# Computed electronic permittivity, Grüneisen parameter and entropy at 298 K of crystals of two elements

The table lists the electronic permittivity, Grüneisen parameter and entropy at 298 K of 14 crystals of two elements, which we calculate with PBEsol in Quantum ESPRESSO 7.5. The mean atomic mass does not come from the calculations. It follows from the formula.

| crystal | structure | electronic relative permittivity | Grüneisen parameter at 300 K | entropy at 298 K (J/(K·mol of atoms)) | mean atomic mass (u) |
|---|---|---|---|---|---|
| AlAs | zinc blende | 9.5 | 0.536 | 27.6 | 51 |
| TiO2 | P2_1/c | 7.6 | 1.381 | 14.1 | 27 |
| Be2C | antifluorite | 7.0 | 1.269 | 6.2 | 10 |
| ZnO | rock salt | 5.4 | 2.148 | 24.1 | 41 |
| CaS | rock salt | 5.2 | 1.463 | 27.8 | 36 |
| La2O3 | P-3m1 | 4.9 | 1.982 | 26.0 | 65 |
| HfO2 | P2_1/c | 4.8 | 1.131 | 18.5 | 70 |
| HfO2 | rutile | 4.6 | 0.673 | 20.4 | 70 |
| NaI | rock salt | 3.5 | 1.766 | 48.9 | 75 |
| RbI | CsCl type | 3.4 | 2.233 | 58.8 | 106 |
| LiO | P6_3/mmc | 3.2 | 1.496 | 15.2 | 11 |
| NaCl | rock salt | 2.6 | 1.644 | 35.9 | 29 |
| SiO2 | P3_221 | 2.5 | 0.623 | 14.7 | 20 |
| CaF2 | fluorite | 2.3 | 1.809 | 23.2 | 26 |

The mean atomic mass and the entropy at 298 K tend to move together: where the mean atomic mass is higher, the entropy at 298 K is usually higher too. A case that does not fit is the comparison of HfO2 (P2_1/c) (mean atomic mass 70 u, entropy at 298 K 18.5 J/(K·mol of atoms)) with NaCl (mean atomic mass 29 u, entropy at 298 K 35.9 J/(K·mol of atoms)), where the higher mean atomic mass is accompanied by a lower entropy at 298 K. The largest value of the entropy at 298 K belongs to RbI (58.8 J/(K·mol of atoms)) and the smallest to Be2C (6.2 J/(K·mol of atoms)). The mean entropy at 298 K is 19.0 J/(K·mol of atoms) among the 7 crystals that contain oxygen and 32.6 J/(K·mol of atoms) among the others.